The following table summarises calculated lattice parameter a, formation energy and density for 6 crystals of space group R-3m that contain sulfur, obtained with vdW-DF-C09 in SIESTA. The column for the mean atomic mass requires no calculation, as its values are determined by the chemical formula alone.

```
crystal,a (Å),mean atomic mass (u),formation energy (eV/atom),density (g/cm³)
Zn4SnS5,3.6599,54.1,-0.72,5.1
Cd4SnS5,3.8927,72.9,-0.72,5.8
Sb10S3,4.2335,101.1,-0.16,6.0
Bi2Sb2S3,4.1579,108.2,-0.40,6.7
SnPb4S5,4.1839,110.8,-0.74,7.1
Hg4SnS5,3.9236,108.1,-0.47,8.5
```

Among all entries, the largest lattice parameter a is found for Sb10S3 and the smallest lattice parameter a for Zn4SnS5, with values of 4.2335 Å and 3.6599 Å respectively. In these crystals, a higher mean atomic mass generally goes along with a larger lattice parameter a. A counterexample is provided by Bi2Sb2S3, whose mean atomic mass of 108.2 u is higher than the 101.1 u of Sb10S3, while its lattice parameter a of 4.1579 Å is smaller than that of Sb10S3, which is 4.2335 Å. For Zn4SnS5 3.6599 Å, Cd4SnS5 3.8927 Å, Hg4SnS5 3.9236 Å, each step down the group of the varying element raises the lattice parameter a.